Crystals of space group P3m1: density, Fermi velocity, density of states near the Fermi level and formation energy

This table gives calculated density, Fermi velocity, density of states near the Fermi level and formation energy for 11 crystals of space group P3m1. The method is PBE, and the calculations were done in GPAW.

```
crystal   density (g/cm³)  mean Fermi velocity (×10⁵ m/s)  DOS within 0.2 eV of the Fermi level (states/eV per atom)  formation energy (eV/atom)
NbSnPbC             8.067                             4.2                                                       0.64                        0.65
TaNbW              14.124                             4.9                                                       0.98                        0.31
CoCuSnBi            9.708                             4.6                                                       0.67                        0.07
CoNiCu2             8.858                             3.1                                                       0.95                        0.06
TiMoGe              7.159                             2.5                                                       0.72                       −0.02
MnNiPI              6.077                             3.0                                                       0.51                       −0.08
ZnInNiSn            7.588                             7.8                                                       0.46                       −0.11
Al2NiCu             5.380                             5.4                                                       0.45                       −0.11
TiCrC               5.483                             1.8                                                       0.84                       −0.39
TiMoC               6.824                             2.0                                                       0.63                       −0.49
ZnCuO2              5.519                             2.0                                                       0.71                       −0.86
```

Crystals with a higher formation energy tend to have a higher density as well. Not every crystal fits. Al2NiCu has the higher formation energy (−0.11 eV/atom, against −0.49 eV/atom for TiMoC) but the lower density (5.380 g/cm³, against 6.824 g/cm³).

PBE typically overestimates volumes slightly. As a result, the densities are slightly lower than measured.